Point defects in crystals that contain scandium: defect formation energy and density of states near the Fermi level

The following values of defect formation energy and density of states near the Fermi level were calculated for 14 point defects in crystals that contain scandium with PBEsol, using VASP 6.6.1.

| crystal | crystal structure | defect | defect formation energy (eV) | DOS within 0.4 eV of the Fermi level (states/eV per atom) |
|---|---|---|---|---|
| ScAl3 | Cu3Au type | Sc-on-Al antisite, cell of 32 atoms | 0.048 | 0.385 |
| CaScPt4 | F-43m | Sc-on-Ca antisite, cell of 24 atoms | −0.405 | 0.673 |
| ScTe | P6_3/mmc | Sc interstitial, cell of 33 atoms | 4.596 | 0.705 |
| ScRu | R-3m | Sc-on-Ru antisite, +2% biaxial strain in the (111) plane, cell of 32 atoms | −0.708 | 0.690 |
| ScSbTe2Se | R3m | Sb-on-Te antisite (next to 3 Sb), −1% biaxial strain in the (0001) plane, cell of 35 atoms | 0.135 | 0.115 |
| ScTiN2 | R-3m | Ti-on-Sc antisite, cell of 28 atoms | 0.430 | 0.317 |
| ScZrCo4 | F-43m | Co vacancy, cell of 23 atoms | 2.393 | 1.232 |
| ScRuP | P-62m | Sc vacancy, cell of 26 atoms | 3.880 | 0.361 |
| ScN | I4/mmm | N vacancy, +1.6% biaxial strain in the (001) plane, cell of 31 atoms | 3.534 | 0.153 |
| YScFe4 | F-43m | Sc vacancy, cell of 23 atoms | 2.774 | 1.024 |
| ScNbSi4 | I4/mmm | Nb vacancy, cell of 23 atoms | 2.158 | 0.480 |
| ScAlAg2 | Heusler | Ag vacancy, cell of 31 atoms | 0.999 | 0.432 |
| ScAl | R-3m | Sc-on-Al antisite, +4.5% biaxial strain in the (111) plane, cell of 32 atoms | −0.223 | 0.710 |
| YSc2N3 | P-3m1 | N interstitial, cell of 25 atoms | 2.990 | 0.140 |

- The highest defect formation energy in the table belongs to the Sc interstitial in ScTe, at 4.596 eV. The lowest defect formation energy belongs to the Sc-on-Ru antisite in ScRu, at −0.708 eV.
- In these data, the density of states near the Fermi level gives no clear indication of the defect formation energy.
- The Sc interstitial in ScTe and the Sc-on-Al antisite in ScAl have nearly the same density of states near the Fermi level (0.705 states/eV per atom and 0.710 states/eV per atom), but their defect formation energy differs clearly: 4.596 eV against −0.223 eV.

The defect energies refer to neutral defects and to exchange of atoms with the pure elements.